**Computed effective electron mass and mean nearest-neighbour distance for crystals that contain tin**

Each row of the table belongs to one of 18 crystals that contain tin and gives effective electron mass and mean nearest-neighbour distance, calculated with r2SCAN in VASP.

| crystal | electron mass (mₑ) | mean nearest-neighbour distance (Å) |
|---|---|---|
| Be2SiSnSb3As (P1) | 0.26 | 2.405 |
| GeSn3O8 (Immm) | 0.22 | 1.965 |
| K2SnPbO4 (P-6m2) | 0.65 | 2.215 |
| CaHf2SnO6 (Amm2) | 0.84 | 2.059 |
| MgSnO2 (Pmmn) | 0.51 | 2.139 |
| Cs2SnSe3 (C2/m) | 0.45 | 2.885 |
| ScTaSn2O6 (P4/mmm) | 0.26 | 2.135 |
| Ba2TiSnO6 (P4/mmm) | 0.39 | 2.176 |
| SnPbO3 (P4mm) | 0.28 | 2.133 |
| Ga4SnSe7 (Pc) | 0.28 | 2.428 |
| Li2SnTeO6 (R3) | 0.47 | 1.942 |
| Sc4GeSnTe8 (C222) | 0.48 | 2.908 |
| Sr3ZrSn2O9 (Cmmm) | 0.33 | 2.198 |
| Si8GeSn3 (C2) | 0.28 | 2.443 |
| BaSn2PbO6 (P4/mmm) | 0.25 | 2.219 |
| Si3GeSn2 (Imm2) | 0.18 | 2.474 |
| SnO2 (P3_221) | 0.33 | 1.950 |
| HfPdSn (half-Heusler) | 0.53 | 2.736 |

With 0.84 mₑ, CaHf2SnO6 has the largest effective electron mass in the table, while Si3GeSn2 has the smallest, 0.18 mₑ. The mean nearest-neighbour distance does not follow the effective electron mass in any clear way across these crystals. On average, the effective electron mass is 0.24 mₑ for the 3 crystals that contain silicon and 0.42 mₑ for the others.